Take 15 films that contain aluminium. Their work function and surface energy, as listed below, were obtained from PBE calculations in VASP.

\begin{tabular}{lrrrr}
\hline
crystal & crystal structure & film & work function (eV) & surface energy (J/m²) \\
\hline
MgAl(10-10) & R-3m & 4.4 Å & 3.91 & 0.79 \\
SrZrAl2Ge2(010) & Imm2 & 4.2 Å & 3.43 & 0.80 \\
AlPd2(010) & Pnma & 4.1 Å & 4.66 & 1.53 \\
TiAl2(100) & Cmmm & 3.9 Å & 4.16 & 1.73 \\
Al4CuRu(11-20) & R-3m & 6.2 Å & 4.34 & 1.34 \\
TiAl4Cu(100) & P4/nmm & 8.0 Å & 3.68 & 0.58 \\
AlPd(001) & P2\_13 & 4.9 Å & 4.57 & 1.38 \\
Al2Cd(100) & I4/mmm & 10.6 Å & 4.02 & 0.64 \\
Al2RhRu(110) & P4/mmm & 10.6 Å & 4.72 & 2.14 \\
Al2Co(001) & P2/m & 19.0 Å & 4.40 & 1.65 \\
Li5Al4(11-20) & P-3m1 & 6.7 Å & 4.00 & 0.84 \\
Ti2AlGa(110) & P4/mmm & 8.0 Å & 4.04 & 1.55 \\
TaAl(10-10) & R-3m & 5.9 Å & 4.11 & 1.93 \\
Al2Au(110) & antifluorite & 10.7 Å & 4.61 & 1.13 \\
Ca3Al2GaSb(100) & Imm2 & 4.3 Å & 3.58 & 0.70 \\
\hline
\end{tabular}

The work function and the surface energy tend to move together. A larger work function usually comes with a higher surface energy. There can be exceptions. Not every pair follows this. For Al2Au(110), the work function is 4.61 eV, above the 4.11 eV of TaAl(10-10). But the surface energy of Al2Au(110) is 1.13 J/m², which is lower than the 1.93 J/m² of TaAl(10-10).

Al2RhRu(110) has the largest work function here, 4.72 eV. SrZrAl2Ge2(010) has the smallest, 3.43 eV. Compare Al2Cd(100) and Ti2AlGa(110). Their work function is nearly the same, 4.02 eV and 4.04 eV. Their surface energy is clearly different, 0.64 J/m² and 1.55 J/m².